**Band gaps of crystals of space group R3m**

The table lists the band gaps of 18 crystals of space group R3m, as calculated with r2SCAN in GPAW. All crystal structures had first been relaxed with rev-vdW-DF2 before the values were calculated. The mean atomic mass given in the table is derived from the formula, not from the calculations.

```
crystal	mean atomic mass (u)	band gap (eV)
ScGeSbTe4	107.1	0.00
ZrPbSe3	107.1	0.00
TiTe2	101.0	0.00
GeTe	100.1	0.59
GaTe	98.7	0.48
WC	97.9	0.00
ZrPbSe2S	97.7	0.00
TaC	96.5	0.00
CdGeSe2	85.7	0.27
CdSnSeS	85.5	0.69
WS2	82.7	1.13
ScGeSbSe4	79.3	0.16
GeSe	75.8	0.51
GaSe	74.3	1.25
Ga2AsBr	73.6	1.43
InPO3	38.8	1.37
AgPO3	37.4	1.73
SiC	20.0	1.75
```

Where the band gap is larger, the mean atomic mass is, as a rule, lower. Against this trend, the mean atomic mass of GeTe (100.1 u) is higher than that of TaC (96.5 u), even though the band gap of GeTe (0.59 eV) is larger than that of TaC (0.00 eV).